You'll find 10 crystals that contain germanium listed below together with their density, density of states near the Fermi level and mean nearest-neighbour distance, each calculated with r2SCAN+D3(BJ) using VASP.

| crystal | density (g/cm³) | DOS within 0.2 eV of the Fermi level (states/eV per atom) | mean nearest-neighbour distance (Å) |
|---|---|---|---|
| BaAuSi2Ge (I4mm) | 7.300 | 0.217 | 2.7069 |
| GeTeSe (P3m1) | 6.061 | 0.496 | 2.6539 |
| SiGeSn2 (Pmm2) | 5.089 | 0.032 | 2.5503 |
| GePbAs2 (R3m) | 5.899 | 0.057 | 2.5044 |
| GeP (R3m) | 3.971 | 0.023 | 2.3321 |
| GeC (WC type) | 6.416 | 0.346 | 2.2259 |
| HgGeF6 (P4/mmm) | 4.357 | 0.104 | 1.9270 |
| ZnAl2GeO6 (P-6m2) | 4.665 | 0.070 | 1.8432 |
| HgGeH6 (Fm-3m) | 4.909 | 0.120 | 1.7263 |
| ZnGeH6 (R-3) | 2.989 | 0.108 | 1.6839 |

Of all the crystals here, BaAuSi2Ge has the highest density (7.300 g/cm³) and ZnGeH6 the lowest (2.989 g/cm³). On the whole, crystals with a larger mean nearest-neighbour distance also have a higher density, though not without exceptions. There are exceptions, such as SiGeSn2 compared with GeC. The mean nearest-neighbour distance is larger for SiGeSn2, at 2.5503 Å rather than 2.2259 Å, and yet the density is lower, at 5.089 g/cm³ rather than 6.416 g/cm³.